## Films with (110) faces: ionisation energy, electron affinity and minimum direct gap

For 12 films with (110) faces, the ionisation energy, electron affinity and minimum direct gap given here were calculated with PW91, using SIESTA. The calculations start from structures that had already been relaxed at the PBE level.

| crystal | crystal structure | film | ionisation energy (eV) | electron affinity (eV) | minimum direct gap (eV) |
|---|---|---|---|---|---|
| Ga3SbP2(110) | – | 12 Å, Sb at the surface | 3.998 | 3.70 | 0.7 |
| CsKTe3(110) | Cmc2_1 | 6.9 Å | 4.169 | 3.07 | 1.1 |
| InBi(110) | zinc blende | 4.8 Å | 4.286 | 3.45 | 1.2 |
| GaSb(110) | zinc blende | 8.8 Å | 4.455 | 3.86 | 0.9 |
| Ge(110) | Ia-3 | 7.5 Å, H-capped | 4.491 | 3.97 | 0.5 |
| SiGe(110) | zinc blende | 6.0 Å, H-capped | 4.764 | 3.13 | 1.6 |
| InAs(110) | zinc blende | 6.5 Å | 4.873 | 4.28 | 0.9 |
| Ga3AsP2(110) | – | 12 Å, As at the surface | 4.965 | 3.84 | 1.7 |
| GaP(110) | – | 12 Å, P at the surface | 5.182 | 3.98 | 1.8 |
| AlP(110) | zinc blende | 11.7 Å | 5.612 | 4.34 | 1.7 |
| Lu2Si2O7(110) | C2/m | 15.9 Å | 6.542 | 2.35 | 4.2 |
| NbBO4(110) | I4_1/amd | 4.4 Å | 7.785 | 5.41 | 2.5 |

Taken as a whole, the data suggest that a larger minimum direct gap is usually accompanied by a higher ionisation energy. One departure from this pattern concerns CsKTe3(110) and Ge(110). The minimum direct gap of CsKTe3(110) is larger (1.1 eV against 0.5 eV), while its ionisation energy is lower (4.169 eV against 4.491 eV). With 4.2 eV, Lu2Si2O7(110) shows the largest minimum direct gap of the set, while Ge(110), with 0.5 eV, shows the smallest.